### Calculated mean nearest-neighbour distance, Fermi velocity and maximum atomic spin moment of crystals of three elements

Calculations with LDA in GPAW gave the mean nearest-neighbour distance, Fermi velocity and maximum atomic spin moment of 11 crystals of three elements, which are listed here.

\begin{tabular}{lrrrr}
\hline
crystal & structure & mean nearest-neighbour distance (Å) & mean Fermi velocity (×10⁵ m/s) & max. spin moment of an atom (μB) \\
\hline
MnAlPd2 & Heusler & 2.61 & 5.889 & 3.474 \\
FeOs2Sn & Heusler & 2.65 & 2.717 & 2.565 \\
CrGaCo2 & Heusler & 2.43 & 1.247 & 1.416 \\
MnAu2Sn & Heusler & 2.83 & 6.965 & 3.667 \\
CoNiC2 & P4/mmm & 2.12 & 3.806 & 0.673 \\
ZnNiPd2 & Pmm2 & 2.58 & 2.671 & 0.238 \\
Fe2CoGe & F-43m & 2.41 & 3.425 & 2.488 \\
MnNiAg2 & P4/mmm & 2.63 & 3.763 & 3.563 \\
MnAlCu2 & Heusler & 2.50 & 6.579 & 3.011 \\
CrCo2Ge & Heusler & 2.43 & 1.694 & 1.903 \\
MnAlAu2 & Heusler & 2.70 & 7.862 & 3.417 \\
\hline
\end{tabular}

The maximum atomic spin moment ranges from 0.238 μB for ZnNiPd2 to 3.667 μB for MnAu2Sn. In most cases, a larger maximum atomic spin moment goes with a larger mean nearest-neighbour distance. The tendency does not hold for Fe2CoGe and ZnNiPd2. The maximum atomic spin moment of Fe2CoGe is larger, 2.488 μB against 0.238 μB, but its mean nearest-neighbour distance, 2.41 Å, is smaller than that of ZnNiPd2, 2.58 Å. Likewise, MnAlPd2 has a larger maximum atomic spin moment than FeOs2Sn (3.474 μB and 2.565 μB, respectively), while the mean nearest-neighbour distance of MnAlPd2 (2.61 Å) is smaller than that of FeOs2Sn (2.65 Å). The 5 crystals that contain manganese have a mean maximum atomic spin moment of 3.426 μB, the others one of 1.547 μB.